Computed net spin moments per atom for a set of crystals that contain copper

For 11 crystals that contain copper, the net spin moments per atom were determined by calculation. The method was LDA and the code was GPAW. Structural relaxation was carried out beforehand at the PBEsol level. Unlike the other columns, the mean atomic mass is determined by the formula and not by calculation.

| crystal | structure | net moment per atom (μB) | mean atomic mass (u) |
|---|---|---|---|
| CuAg2Rh | P4/mmm | 0.068 | 95.5 |
| CoCu2SnSe4 | Fmm2 | 0.000 | 77.6 |
| Mn2AlInCd2Cu2 | P4mm | 0.700 | 75.4 |
| NiCuRh | Imm2 | 0.327 | 75.0 |
| NbCoCu | Imma | 0.000 | 71.8 |
| Cr2GaCuSe6 | R3 | 0.433 | 71.1 |
| MnAlCdCu | P4mm | 0.632 | 64.5 |
| Ce2CuO4 | I4/mmm | 0.153 | 58.3 |
| BaCuO3 | P6_3/mmc | 0.000 | 49.8 |
| ZnCu2SnO4 | P-3m1 | 0.000 | 46.9 |
| GaCuSn2O6 | Pmm2 | 0.013 | 46.7 |

Comparison of the net spin moment per atom with the mean atomic mass reveals no consistent trend across these crystals. Averaged over the 3 crystals that contain tin, the net spin moment per atom is 0.004 μB. For the other crystals the mean is 0.289 μB.